## Maximum shift of a host atom, defect formation energy and maximum gap near the Fermi level of point defects in crystals that contain arsenic

For 8 point defects in crystals that contain arsenic, the table gives the maximum shift of a host atom, defect formation energy and maximum gap near the Fermi level as calculated with PBE in the unnamed code.

| crystal | crystal structure | defect | max. shift of a host atom (Å) | defect formation energy (eV) | max. gap near the Fermi level (eV) |
|---|---|---|---|---|---|
| Ga3As2P | P3m1 | P-on-As antisite (site 1 of 2), −0.75% biaxial strain in the (0001) plane, cell of 24 atoms | 0.080 | −0.18 | 0.62 |
| AlGa5As6 | R3 | Al-on-As antisite (site 3 of 4), cell of 48 atoms | 0.082 | 2.74 | 0.25 |
| Ga3AsP2 | Cm | Li interstitial, cell of 37 atoms | 0.071 | 0.49 | 1.05 |
| GaInAsP | C222 | In vacancy, −2.4% biaxial strain in the (110) plane, cell of 31 atoms | 0.403 | 3.02 | 0.29 |
| As2Se3 | – | Se vacancy (site 1 of 3), sheet, cell of 29 atoms | 0.641 | 0.76 | 0.95 |
| Al5Sb2As2P | Cm | As-on-Al antisite (next to 3 As and 1 Sb), cell of 30 atoms | 0.155 | 1.92 | 0.43 |
| Al2In2AsP3 | Amm2 | As-on-Al antisite (next to 4 P), cell of 32 atoms | 0.165 | 2.45 | 0.50 |
| Ga5InAsP5 | P3m1 | As-on-In antisite, cell of 48 atoms | 0.126 | 1.51 | 0.31 |

Crystals with a larger maximum gap near the Fermi level mostly have a lower defect formation energy. The tendency does not hold for the As-on-Al antisite in Al2In2AsP3 and the As-on-In antisite in Ga5InAsP5. With 0.50 eV against 0.31 eV, the As-on-Al antisite in Al2In2AsP3 has the larger maximum gap near the Fermi level, yet its defect formation energy (2.45 eV) is higher than that of the As-on-In antisite in Ga5InAsP5 (1.51 eV).

The 3 crystals that contain indium have a mean maximum gap near the Fermi level of 0.37 eV, the others one of 0.66 eV. At the top of the range for maximum gap near the Fermi level stands the Li interstitial in Ga3AsP2 with 1.05 eV. At the bottom stands the Al-on-As antisite in AlGa5As6 with 0.25 eV. Defect energies on this page are for neutral defects, with atoms exchanged with the pure elements.